Below, basal-plane product of resistivity and mean free path, Fermi velocity and c-axis Drude plasma energy for 11 crystals of two elements. All of it was calculated in VASP at the PBEsol level.

| crystal | structure | basal-plane product of resistivity and mean free path (×10⁻¹⁶ Ω m²) | mean Fermi velocity (×10⁵ m/s) | c-axis Drude plasma energy (eV) |
|---|---|---|---|---|
| NiIr | P4/mmm | 4.68 | 3.9 | 6.76 |
| Ni3Pd | P4/mmm | 4.89 | 2.4 | 5.79 |
| TiW3 | P4/mmm | 6.70 | 6.1 | 6.93 |
| CoCu | P3m1 | 6.74 | 4.3 | 5.43 |
| Al3Ag | P-3m1 | 7.64 | 10.8 | 9.71 |
| Nb2Ru | I4/mmm | 7.68 | 4.1 | 5.30 |
| TaMo3 | R-3m | 9.13 | 7.5 | 7.65 |
| Ag3Pd | I4/mmm | 10.29 | 9.9 | 7.65 |
| TiH2 | I4/mmm | 15.78 | 2.5 | 3.31 |
| LaGe2 | I4/mmm | 18.49 | 6.2 | 5.46 |
| Ti2S | CdI2 type | 32.01 | 2.2 | 2.55 |

Sort by Fermi velocity and the c-axis Drude plasma energy mostly climbs along, though a few crystals step out of line. Compare Nb2Ru and Ni3Pd. The Fermi velocity of Nb2Ru is higher (4.1 ×10⁵ m/s against 2.4 ×10⁵ m/s), but its c-axis Drude plasma energy is lower (5.30 eV against 5.79 eV). Looking at Fermi velocity, the range runs from 2.2 ×10⁵ m/s for Ti2S up to 10.8 ×10⁵ m/s for Al3Ag.